Listed below are 11 point defects in crystals that contain oxygen with their maximum atomic spin moment and maximum gap near the Fermi level. The values were calculated in Quantum ESPRESSO 7.5 at the AM05 level. The calculations used structures previously relaxed with r2SCAN.

| crystal | crystal structure | defect | max. spin moment of an atom (μB) | max. gap near the Fermi level (eV) |
|---|---|---|---|---|
| BiSbO4 | Cmmm | Cl-doped, cell of 24 atoms | 0.12 | 1.077 |
| HfVO4 | Pmn2_1 | V-on-Hf antisite, cell of 24 atoms | 0.91 | 1.153 |
| CaSnO3 | R-3 | Bi-doped, cell of 40 atoms | 0.15 | 1.517 |
| ZrHfTiGeO8 | I-4 | Cu interstitial, cell of 25 atoms | 0.47 | 1.593 |
| SiGeN2O | P2_1 | 25% As | 0.31 | 1.878 |
| SiO2 | P3_221 | 16.7% Au | 0.21 | 2.474 |
| YNbO4 | C2/c | Y vacancy, cell of 23 atoms | 0.52 | 2.793 |
| LaScSi2O7 | C2 | 14.3% N | 0.51 | 3.004 |
| Y2TaNbO8 | C2 | H interstitial, cell of 25 atoms | 0.33 | 3.359 |
| ZrSi3O8 | Cmmm | Si vacancy (site 2 of 2), cell of 23 atoms | 0.51 | 3.872 |
| LaNbO4 | I4_1/a | 25% Hf | 0.12 | 3.996 |

- The largest maximum gap near the Fermi level in the table, 3.996 eV, was found for LaNbO4 with 25% Hf. The smallest, 1.077 eV, was found for Cl-doped BiSbO4.
- No clear relation between the maximum gap near the Fermi level and the maximum atomic spin moment was seen in this table.
- Averaged over the 3 crystals that contain niobium, the maximum gap near the Fermi level was 3.383 eV. For the rest it was 2.071 eV.